We calculated the band gaps of 12 crystals of two elements with PBE, using CP2K, and collected the results in the table. The structures themselves were relaxed with PBE+D3(BJ), not with the method used for the values. The mean atomic mass column needs no calculation of the crystal. The formula fixes it.

| crystal | structure | mean atomic mass (u) | band gap (eV) |
|---|---|---|---|
| Sb2S3 | Pnma | 67.94 | 1.22 |
| ZrS3 | P2_1/m | 46.85 | 1.02 |
| Nb2O5 | P2_1/m | 37.97 | 2.69 |
| SnCl4 | P2/c | 52.10 | 2.11 |
| HfS2 | Pa-3 | 80.87 | 0.50 |
| NbSe2 | R3m | 83.62 | 0.00 |
| TaTe2 | C2/m | 145.38 | 0.00 |
| ZrS2 | CdI2 type | 51.78 | 0.66 |
| NbCl5 | P2_1/c | 45.03 | 2.04 |
| ZrO2 | CdI2 type | 41.07 | 4.00 |
| WSe3 | P4/nmm | 105.19 | 0.00 |
| MoSe2 | P6_3/mmc | 84.63 | 0.75 |

Take the 3 crystals that contain selenium. Their mean band gap is 0.25 eV, against 1.58 eV for the others. In most cases a crystal with a higher mean atomic mass than another has a smaller band gap. One pair that goes against it is Sb2S3 (mean atomic mass 67.94 u, band gap 1.22 eV) and ZrS2 (mean atomic mass 51.78 u, band gap 0.66 eV). Sb2S3 has the higher mean atomic mass, yet its band gap is larger.